Below are maximum shift of a host atom, defect formation energy and maximum gap near the Fermi level of 8 point defects in crystals that contain gallium. All values were calculated with PBEsol in VASP.

```
crystal    crystal structure                                                                                     defect  max. shift of a host atom (Å)  defect formation energy (eV)  max. gap near the Fermi level (eV)
Ga4GeO8                 C2/m                                                           H interstitial, cell of 27 atoms                            0.2                         1.121                                2.19
GaAl3N4                Pm-3m                                                           O interstitial, cell of 33 atoms                            0.6                         1.663                                1.82
GaAlN2                  P3m1                                                           N interstitial, cell of 49 atoms                            0.7                         4.569                                1.53
GaAl3As4                 R3m  Ga-on-Al antisite (site 1 of 3), −2% biaxial strain in the (0001) plane, cell of 32 atoms                            0.0                         0.248                                1.10
Al3Ga4As7                 C2                                                           O interstitial, cell of 29 atoms                            0.7                        -1.761                                0.93
InGaZnO4                 R3m                                        O vacancy (next to 1 Ga and 3 Zn), cell of 27 atoms                            0.2                         4.354                                0.64
Ga2AsP                  P3m1                                           Ga-on-P antisite (site 2 of 3), cell of 36 atoms                            0.1                         2.252                                0.44
Ga3B2As5                 R3m                                           B-on-As antisite (site 4 of 5), cell of 30 atoms                            0.3                         3.098                                0.30
```

In this set, maximum gap near the Fermi level does not follow maximum shift of a host atom in any clear way.